# Table of band gap, electron affinity and ionisation energy for films with (010) faces

This table covers 7 films with (010) faces. Listed are band gap, electron affinity and ionisation energy, calculated at the PBE level with CP2K. Structural relaxation was done separately, with PBEsol, before these runs.

| crystal | crystal structure | film | band gap (eV) | electron affinity (eV) | ionisation energy (eV) |
|---|---|---|---|---|---|
| BaSr4O5(010) | Immm | 5.2 Å | 2.2 | 1.1 | 3.3 |
| ScGe2SbTe5(010) | Cm | 11.9 Å | 0.8 | 3.9 | 4.8 |
| In6AsP5(010) | Cm | 18.8 Å | 0.9 | 4.3 | 5.2 |
| AlGaInN3(010) | Cm | 4.9 Å | 0.8 | 4.3 | 5.2 |
| ZrHfS4(010) | P2_1/m | 7.5 Å | 1.2 | 4.4 | 5.6 |
| HfTiO4(010) | Pc | 9.4 Å | 2.9 | 4.7 | 7.6 |
| Ge2SiN4(010) | P2_1/m | 4.6 Å | 0.5 | 5.5 | 6.0 |

HfTiO4(010) has the largest band gap, 2.9 eV, and Ge2SiN4(010) the smallest, 0.5 eV. Across these crystals, band gap and electron affinity vary without a clear connection.